## Crystals that contain arsenic: density, band gap and volume per atom

Listed below are 11 crystals that contain arsenic together with their density, band gap and volume per atom, as calculated in VASP at the RPBE level.

```
crystal,structure,density (g/cm³),band gap (eV),volume per atom (Å³)
NbAs,I4_1md,7.68,0.000,18.136
Cu6PtAs,Fm-3m,9.98,0.000,13.544
PtAs2,Pnnm,9.76,0.000,19.554
AlAs,rock salt,4.45,0.000,19.023
Al2SbAs,R3m,3.79,0.378,27.443
Ga3AlAs4,P-43m,4.56,0.458,24.365
Ga3BAs4,P-43m,5.00,0.484,21.556
B2SbAs,R3m,5.48,0.767,16.531
GaAlAs2,P-4m2,4.22,0.803,24.274
Al2BAs3,I-4m2,3.89,0.837,20.620
BaMg2As2,P-3m1,3.92,1.152,28.413
```

Of the crystals listed, Cu6PtAs has the highest density (9.98 g/cm³) and Al2SbAs the lowest (3.79 g/cm³). As a general trend, a crystal with a larger volume per atom tends to have a lower density. Compare Ga3AlAs4 with Al2BAs3. The volume per atom is 24.365 Å³ for Ga3AlAs4 and 20.620 Å³ for Al2BAs3, so Ga3AlAs4 has the larger volume per atom, but its density is higher: 4.56 g/cm³ against 3.89 g/cm³. The heavier atoms of Ga3AlAs4 account for its higher density compared with Al2BAs3, despite its larger volume per atom. Density equals mean atomic mass over volume per atom, and the masses are 67 u and 48 u respectively. The mean density is 4.18 g/cm³ among the 5 crystals that contain aluminium and 6.97 g/cm³ among those that do not.